Films that contain nickel: surface energy and work function

The table below holds the surface energy and work function for 14 films that contain nickel. All values are computed with PBE in SIESTA.

```
crystal         crystal structure    film  surface energy (J/m²)  work function (eV)
NiSbS(001)                  P2_13   8.9 Å                   0.52               4.511
In4NiAg(100)                 I422  10.2 Å                   0.56               3.652
NiTe2(11-20)            CdI2 type   5.8 Å                   0.61               4.670
In3NiAg(11-20)               P3m1   7.0 Å                   0.69               3.994
NiRuSiGe(001)              P2_1/m  12.9 Å                   1.55               4.364
Ni3Sn(100)                   Pmmn   8.6 Å                   1.57               4.541
NiCu5(001)                   P2/m  12.5 Å                   1.74               4.710
TiNiCu(110)                  I4mm  11.1 Å                   1.96               4.240
NbAl2Ni(100)                I-4m2   5.7 Å                   2.02               3.872
NiSi(001)                    Pnma  11.3 Å                   2.05               4.335
NiCu2Pt(010)                 C2/m   4.0 Å                   2.29               4.367
Ni5Pd(100)                   C2/m  18.6 Å                   2.39               4.675
NiRu(110)                  P4/mmm   5.5 Å                   2.74               4.479
CoNiB(110)                   Fmmm   7.2 Å                   2.75               4.397
```

Across this table, the surface energy shows no clear dependence on the work function.